Below are 11 films with (0001) faces with their work function and density of states near the Fermi level. The values come from LDA calculations in SIESTA. All structures were first relaxed using PBEsol.

```
crystal,crystal structure,film,work function (eV),DOS within 0.2 eV of the Fermi level (states/eV per atom)
NiPtIr(0001),–,"13 Å, Ir at the surface",5.8,1.746
AgAuPd(0001),–,"14 Å, Pd at the surface",5.6,0.456
CoNi3(0001),P6_3/mmc,4.0 Å,5.3,1.584
Ni3Sn(0001),P6_3/mmc,4.2 Å,4.8,1.387
Mn3Sn(0001),P6_3/mmc,4.2 Å,4.6,1.624
VGe2(0001),P6_222,8.8 Å,4.3,0.862
Li3Ga2(0001),R-3m,13.8 Å,4.3,0.404
NbGe2(0001),P6_222,6.8 Å,4.3,0.809
VSi2(0001),P6_222,10.6 Å,4.2,0.883
MgAl2(0001),CdI2 type,21.5 Å,4.0,0.420
Y(0001),hcp,16.7 Å,2.7,2.101
```

In this table the work function and the density of states near the Fermi level show no clear relation.